Calculated effective hole mass, band gap and effective electron mass for crystals that contain magnesium

This entry collects effective hole mass, band gap and effective electron mass of 17 crystals that contain magnesium. We calculated everything with GLLB-SC, using GPAW. The structures used here were relaxed with PBE first.

```
crystal              hole mass (mₑ)  band gap (eV)  electron mass (mₑ)
Li2MgSi2O6 (R-3)                3.6           6.81               0.532
MgHfAs2 (I-42d)                 1.5           2.26               0.798
Mg3ZnSi4N8 (P1)                 1.5           5.72               0.365
MgZn3Si4N8 (P1)                 1.3           5.10               0.340
MgF2 (rutile)                   1.2          12.46               0.604
Mg2Cd2TeSe3 (Pmm2)              0.7           2.10               0.170
Mg2GeSnN4 (Pc)                  0.7           3.25               0.247
SrMg2N2 (P-3m1)                 0.6           3.71               0.251
MgTe (zinc blende)              0.5           4.38               0.207
SrMgZnN2 (P2/m)                 0.5           2.35               0.198
MgSe (rock salt)                0.4           3.93               0.329
Mg4Zn4Te5Se3 (Pm)               0.4           2.16               0.164
MgZn4CdSe2S4 (C222)             0.4           2.90               0.187
Mg2TeSe (P4/mmm)                0.4           2.28               0.284
MgZn2CdSe4 (P-42m)              0.4           2.38               0.144
MgBeCd2Te4 (Cm)                 0.3           2.27               0.142
MgSnPb4Se5S (Pm)                0.1           0.60               0.158
```

There is a general tendency for a larger effective hole mass to come with a larger effective electron mass. Not every pair follows it. For Mg2Cd2TeSe3 the effective hole mass is 0.7 mₑ and for MgSe it is 0.4 mₑ, but the effective electron mass of Mg2Cd2TeSe3 (0.170 mₑ) is smaller than that of MgSe (0.329 mₑ). Likewise for SrMgZnN2 and Mg2TeSe: with 0.5 mₑ against 0.4 mₑ, SrMgZnN2 has the larger effective hole mass, yet SrMgZnN2 is the one whose effective electron mass is smaller (0.198 mₑ vs. 0.284 mₑ). Splitting the table: the 4 crystals that contain cadmium average 0.161 mₑ in effective electron mass, the rest 0.344 mₑ.